# Worked example: the formation energy, density and volume per atom of crystals that contain zirconium

The following table gives calculated values for the formation energy, density and volume per atom of 21 crystals that contain zirconium. The calculations were carried out in MACE with MACE-MPA-0. The column of mean atomic masses requires no calculation of this kind, since it is determined by the formula alone.

<table>
<tr><th>crystal</th><th>structure</th><th>formation energy (eV/atom)</th><th>mean atomic mass (u)</th><th>density (g/cm³)</th><th>volume per atom (Å³)</th></tr>
<tr><td>SrZrAl2O6</td><td>R32</td><td>-3.1261</td><td>32.9</td><td>5.184</td><td>10.53</td></tr>
<tr><td>ZrV4N5</td><td>R-3m</td><td>-1.1351</td><td>36.5</td><td>6.519</td><td>9.30</td></tr>
<tr><td>ZrHfSi2O8</td><td>Amm2</td><td>-2.7825</td><td>37.8</td><td>5.292</td><td>11.87</td></tr>
<tr><td>ZrHfSiGeO8</td><td>P2</td><td>-2.9832</td><td>41.5</td><td>6.621</td><td>10.42</td></tr>
<tr><td>ZrTi3Si4</td><td>Pmm2</td><td>-0.5391</td><td>43.4</td><td>4.612</td><td>15.62</td></tr>
<tr><td>Zr3Ti3MoN7</td><td>Cm</td><td>-1.5122</td><td>43.7</td><td>6.649</td><td>10.90</td></tr>
<tr><td>ZrHfGe2O8</td><td>P422</td><td>-2.6863</td><td>45.2</td><td>7.108</td><td>10.57</td></tr>
<tr><td>BaCaZr2O6</td><td>P4/mmm</td><td>-3.3027</td><td>45.6</td><td>5.079</td><td>14.90</td></tr>
<tr><td>ZrTiMoN3</td><td>Pm</td><td>-1.2436</td><td>46.2</td><td>7.103</td><td>10.80</td></tr>
<tr><td>Zr4HfO10</td><td>I4/mmm</td><td>-3.4937</td><td>46.9</td><td>6.875</td><td>11.33</td></tr>
<tr><td>Zr3HfO8</td><td>C2/c</td><td>-3.5375</td><td>48.3</td><td>6.888</td><td>11.65</td></tr>
<tr><td>Zr3Ti3WN7</td><td>Cm</td><td>-1.4833</td><td>49.9</td><td>7.618</td><td>10.89</td></tr>
<tr><td>Ba2ZrTiO6</td><td>Pmm2</td><td>-3.2967</td><td>51.0</td><td>5.835</td><td>14.50</td></tr>
<tr><td>CaZr2PbO6</td><td>R3m</td><td>-2.9359</td><td>52.6</td><td>5.784</td><td>15.09</td></tr>
<tr><td>Ba4ZrTiSn2O12</td><td>I4/mmm</td><td>-2.8103</td><td>55.9</td><td>6.439</td><td>14.41</td></tr>
<tr><td>CaZrHfPbO6</td><td>R3m</td><td>-3.0099</td><td>61.3</td><td>6.915</td><td>14.72</td></tr>
<tr><td>Zr2TiPb3O9</td><td>Amm2</td><td>-2.5414</td><td>66.4</td><td>7.600</td><td>14.51</td></tr>
<tr><td>ZrCo6Ge6</td><td>P6/mmm</td><td>-0.3361</td><td>67.7</td><td>8.409</td><td>13.38</td></tr>
<tr><td>ZrHf4Ti3O4</td><td>Cm</td><td>-1.7893</td><td>84.4</td><td>9.765</td><td>14.35</td></tr>
<tr><td>Zr2HfSe6</td><td>P-3m1</td><td>-1.0272</td><td>92.8</td><td>6.523</td><td>23.61</td></tr>
<tr><td>ZrHf3Se8</td><td>P-4m2</td><td>-1.0134</td><td>104.9</td><td>7.223</td><td>24.11</td></tr>
</table>

When we compare mean atomic mass and volume per atom, we find that the two tend to rise together: a higher mean atomic mass mostly goes with a larger volume per atom. The trend does not hold for ZrCo6Ge6 and ZrTi3Si4. Although the mean atomic mass of ZrCo6Ge6 is higher (67.7 u compared with 43.4 u), its volume per atom of 13.38 Å³ is smaller than the 15.62 Å³ of ZrTi3Si4.